### Calculated formation energy and elastic constant C12 of crystals of space group I4_1md

This table covers 6 crystals of space group I4_1md. Their formation energy and elastic constant C12 were calculated with LDA using VASP 6.6.1.

| crystal | formation energy (eV/atom) | C12 (GPa) |
|---|---|---|
| SnSiO4 | −2.480 | 20.52 |
| NbN | −1.553 | 168.95 |
| NbAs | −0.768 | 162.10 |
| TaAs | −0.619 | 176.73 |
| MoAs | −0.271 | 178.30 |
| WAs | 0.075 | 206.37 |

In most cases, a crystal whose formation energy is higher also has a higher elastic constant C12. NbAs runs against this tendency: its formation energy of −0.768 eV/atom is higher than that of NbN (−1.553 eV/atom), yet its elastic constant C12, 162.10 GPa, is lower than the 168.95 GPa of NbN.